I've put the band gaps of 15 crystals that contain calcium into the table below. The figures come from SCAN calculations run in VASP. The structures had already been relaxed with PBE before any of these calculations. Just to be clear, the mean atomic masses are not computed results but are simply derived from the formulae.

| crystal | structure | mean atomic mass (u) | band gap (eV) |
|---|---|---|---|
| CaSc2Si2O8 | P-3c1 | 24.17 | 5.164 |
| BaCaTi2O6 | P4/mmm | 36.91 | 2.165 |
| BaCaZr2O6 | P4/mmm | 45.59 | 3.715 |
| CaGa2P2 | R-3m | 48.29 | 0.288 |
| CaHfTiPbO6 | P-42c | 56.96 | 2.902 |
| BaCaHf2O6 | P4/mmm | 63.04 | 4.083 |
| SrCaBr4 | R-3m | 74.55 | 4.625 |
| Sr3Ca | Cu3Au type | 75.73 | 0.000 |
| CaAg2IN | P4/mmm | 79.34 | 0.242 |
| CaPd2Ge2 | I4/mmm | 79.64 | 0.000 |
| CaZn2Sb2 | P-3m1 | 82.87 | 0.000 |
| BaCaAs | I4/mmm | 84.11 | 0.000 |
| CaIr2 | cubic Laves | 141.51 | 0.000 |
| CaPb3 | Cu3Au type | 165.42 | 0.000 |
| CaBi3 | Cu3Au type | 166.75 | 0.000 |

Broadly, the higher the mean atomic mass, the smaller the band gap, though the rule is not strict. SrCaBr4 goes against this: its mean atomic mass is higher than that of BaCaTi2O6 (74.55 u against 36.91 u), yet its band gap is larger (4.625 eV against 2.165 eV). The 5 crystals that contain oxygen have a mean band gap of 3.606 eV, compared with 0.515 eV for the rest.